# Net spin moment per atom and band gap on the k-point mesh of crystals that contain sodium

For 11 crystals that contain sodium, net spin moment per atom and band gap on the k-point mesh were calculated with r2SCAN in VASP and are tabulated below. The calculations use structures previously relaxed with PBE+U. Gaps under 0.1 eV are given as zero. The mean atomic mass requires no calculation beyond the formula.

<table>
<tr><th>crystal</th><th>structure</th><th>mean atomic mass (u)</th><th>net moment per atom (μB)</th><th>gap on the k-point mesh (eV)</th></tr>
<tr><td>NaLiNi2O3</td><td>P2_12_12_1</td><td>27.9</td><td>0.00</td><td>1.2</td></tr>
<tr><td>Na3Cr2Co2O8</td><td>Pmmn</td><td>27.9</td><td>0.00</td><td>0.0</td></tr>
<tr><td>Na4CoAgO4</td><td>Pmn2_1</td><td>32.3</td><td>0.00</td><td>0.7</td></tr>
<tr><td>NaVGeO4</td><td>Pnma</td><td>30.1</td><td>0.00</td><td>0.9</td></tr>
<tr><td>Ba2NaNi3O6</td><td>Fmmm</td><td>47.5</td><td>0.00</td><td>0.0</td></tr>
<tr><td>Na3Ti7FeO17</td><td>Cm</td><td>26.1</td><td>0.18</td><td>1.4</td></tr>
<tr><td>Na6MnO5</td><td>I4mm</td><td>22.7</td><td>0.25</td><td>1.2</td></tr>
<tr><td>Na2ZnCrF7</td><td>Imma</td><td>26.9</td><td>0.27</td><td>3.2</td></tr>
<tr><td>Na3LiMn2O6</td><td>P-31m</td><td>23.5</td><td>0.50</td><td>2.0</td></tr>
<tr><td>NaVMnF6</td><td>P4_2nm</td><td>27.0</td><td>0.78</td><td>1.1</td></tr>
<tr><td>Na2VFeO4</td><td>C2</td><td>27.1</td><td>0.86</td><td>0.0</td></tr>
</table>

- Averaged over the 3 crystals that contain vanadium, the net spin moment per atom is 0.55 μB. The remaining crystals average 0.15 μB.
- Crystals with a larger net spin moment per atom mostly have a lower mean atomic mass.
- An exception is Na2VFeO4: its net spin moment per atom is larger than that of Na6MnO5 (0.86 μB against 0.25 μB), yet its mean atomic mass is higher (27.1 u against 22.7 u).